**Calculated band gaps for crystals of three elements**

Listed below are 17 crystals of three elements together with their band gaps, as obtained from calculations with PBE0 in VASP. The geometries were not optimized with the present method. They had been relaxed with r2SCAN in advance. The mean atomic mass in the table is not a calculated result but follows directly from the chemical formula.

| crystal | mean atomic mass (u) | band gap (eV) |
|---|---|---|
| CaHfO3 (cubic perovskite) | 53 | 6.1 |
| NbAlO4 (Pbcn) | 31 | 5.0 |
| Mg5Se2S3 (Cm) | 38 | 4.6 |
| MgHfO3 (P4mm) | 50 | 4.2 |
| Be2TeSe (I-42d) | 56 | 3.6 |
| Ta2FeO6 (P4_2/mnm) | 57 | 3.2 |
| ScInN2 (P3m1) | 47 | 3.1 |
| TaVO5 (Cmcm) | 45 | 3.0 |
| AlGa2P3 (I-4m2) | 43 | 3.0 |
| CuBiO2 (Pma2) | 76 | 2.7 |
| Cu3AgO2 (Cmce) | 55 | 2.6 |
| CuBiO2 (P2_1/m) | 76 | 2.6 |
| Cs2PbSe3 (C2/m) | 118 | 2.5 |
| BaPtS3 (P6_3/mmc) | 86 | 2.3 |
| Al4InSb5 (R3m) | 83 | 2.2 |
| GaInS3 (R3c) | 56 | 2.0 |
| GaTlTe2 (I4/mcm) | 132 | 1.7 |

Crystals with a higher mean atomic mass tend to have a smaller band gap, although the relation is not strict. A counterexample is provided by CaHfO3 and AlGa2P3. The former has the higher mean atomic mass, 53 u as opposed to 43 u, but the larger band gap, 6.1 eV as opposed to 3.0 eV. Of all crystals listed, CaHfO3 shows the largest band gap (6.1 eV). At the other end of the range stands GaTlTe2, with 1.7 eV. Averaged over the 3 crystals that contain gallium, the band gap is 2.2 eV. The average for the other crystals is 3.4 eV.